**Table of band gap and effective electron mass for crystals of space group Amm2**

We calculated the band gap and effective electron mass of 10 crystals of space group Amm2 with LAK. The runs were done in VASP. The table shows the results. The crystal structures were relaxed beforehand with a different method, PBE. Mean atomic mass is fixed by the formula. It is not an output of the calculations.

```
crystal     band gap (eV)  mean atomic mass (u)  electron mass (mₑ)
KScTi2O6             3.10                    28                 4.0
Ca3Ti2SnO9           3.01                    32                 1.1
Ca2TiSnO6            3.23                    34                 0.6
KLaTi2O6             2.72                    37                 1.0
Ca2ZrSnO6            3.45                    39                 0.5
Ca2HfSnO6            3.78                    47                 0.4
GeSnO3               1.73                    48                 0.4
Ba3Ti2SnO9           2.80                    51                 2.4
SrSn2PbO6            2.21                    63                 0.3
BaSn2PbO6            1.87                    68                 0.3
```

Crystals with a higher mean atomic mass mostly have a smaller effective electron mass. One exception is Ba3Ti2SnO9. It has a higher mean atomic mass than Ca2TiSnO6 (51 u against 34 u), but a larger effective electron mass (2.4 mₑ against 0.6 mₑ). The 5 crystals that contain titanium have a mean effective electron mass of 1.8 mₑ. The others have a mean of 0.4 mₑ.